# Calculated change in volume per atom and distance to the site's neighbours for point defects in crystals that contain phosphorus

Below are the change in volume per atom and distance to the site's neighbours of 7 point defects in crystals that contain phosphorus, each calculated with PET-OMat-S+D3(BJ) using UPET.

\begin{tabular}{lrrrr}
\hline
crystal & crystal structure & defect & change in volume (\%) & mean distance to neighbours (Å) \\
\hline
Ga7SbAs3P3 & Imm2 & Fe-doped, cell of 28 atoms & -0.877 & 2.330 \\
In4As3P & P-42m & 16.7\% S, +1.6\% biaxial strain in the (001) plane & -0.213 & 2.701 \\
Na3AlP2 & Ibam & 12.5\% Te & 5.305 & 2.817 \\
AlInP2 & R3m & Zn-doped, cell of 52 atoms & -0.905 & 2.349 \\
In2SbP & Pmm2 & 25\% Te & 1.450 & 2.910 \\
FePS & P2\_1/c & Ru-doped, cell of 36 atoms & 1.388 & 2.300 \\
Li3PO4 & Pmn2\_1 & 16.7\% Mn & 8.675 & 2.192 \\
\hline
\end{tabular}

In this table, the distance to the site's neighbours and the change in volume per atom show no clear relation.